This entry collects surface energy, electron affinity and minimum direct gap for 9 films that contain silver. None of the values is measured: I calculated all of them in GPAW with PBEsol.

| crystal | crystal structure | film | surface energy (J/m²) | electron affinity (eV) | minimum direct gap (eV) |
|---|---|---|---|---|---|
| Al3Cu2AgO6(100) | C2/m | 6.5 Å | 2.90 | 5.309 | 0.275 |
| AlAgO2(11-20) | R-3m | 7.2 Å | 1.41 | 3.682 | 1.441 |
| In2CuAgS4(100) | I-4 | 5.6 Å | 0.78 | 4.239 | 0.939 |
| YAgTe2(100) | P-42_1m | 3.5 Å | 0.64 | 4.170 | 0.969 |
| AlAgS2(110) | I-42d | 4.0 Å | 0.45 | 3.665 | 2.982 |
| BaAg2S2(11-20) | P-3m1 | 4.3 Å | 0.44 | 2.617 | 1.284 |
| Ag2S(100) | Cmcm | 9.3 Å | 0.32 | 4.235 | 1.577 |
| AgBiO2(010) | C2/m | 3.5 Å | 0.25 | 3.005 | 2.002 |
| LiAgCl2(110) | P4/mmm | 10.7 Å | 0.15 | 3.754 | 2.647 |

I see a general tendency for the minimum direct gap to be smaller in crystals whose surface energy is higher. The minimum direct gap of AlAgO2(11-20) is larger than that of YAgTe2(100) (1.441 eV against 0.969 eV), even though AlAgO2(11-20) has the higher surface energy (1.41 J/m² against 0.64 J/m²). The 3 crystals that contain aluminium have a mean surface energy of 1.59 J/m². The others average 0.43 J/m². The highest surface energy in the table belongs to Al3Cu2AgO6(100) (2.90 J/m²), the lowest to LiAgCl2(110) (0.15 J/m²).